### Results for crystals that contain tantalum: Fermi velocities

This table gives the Fermi velocities for 17 crystals that contain tantalum. The values come from calculations with PBE, done in FLEUR MaX-R8.1. The structures used here come from an earlier relaxation with PBEsol. The mean atomic mass is not a result of the calculations. It follows from the formula.

```
crystal             mean atomic mass (u)  mean Fermi velocity (×10⁵ m/s)
TaPbSe2 (P-6m2)                   136.52                             5.1
ZrTa (Cmmm)                       136.09                             4.2
TaVSi2 (P-6m2)                     72.02                             2.8
Ta2W (Fmmm)                       181.91                             5.7
Ta3Mo (P4/mmm)                    159.70                             5.5
TaRu3 (Cu3Au type)                121.04                             4.9
TaNbC (P3m1)                       95.29                             3.5
SrTaSe2 (P-6m2)                   106.63                             3.5
TaAl3 (I4/mmm)                     65.47                             3.5
TaAl2Ni (I-4m2)                    73.40                             3.4
TaCo2Cu (P4/mmm)                   90.59                             4.2
TiTaW2 (Cmm2)                     149.12                             3.7
TaNbN2 (P-6m2)                     75.47                             4.6
TaGe2Pb (Pmm2)                    133.35                             3.6
TaW2 (Fmmm)                       182.88                             8.0
TaMoAsC (P3m1)                     90.96                             3.1
TaMo (CsCl type)                  138.45                             8.1
```

In most cases, a higher Fermi velocity goes with a higher mean atomic mass. TaRu3 does not fit the pattern when set beside TiTaW2. Its Fermi velocity is higher (4.9 ×10⁵ m/s against 3.7 ×10⁵ m/s). Its mean atomic mass is lower (121.04 u against 149.12 u). The mean Fermi velocity is 5.8 ×10⁵ m/s for the 3 crystals that contain tungsten. It is 4.3 ×10⁵ m/s for the remaining crystals.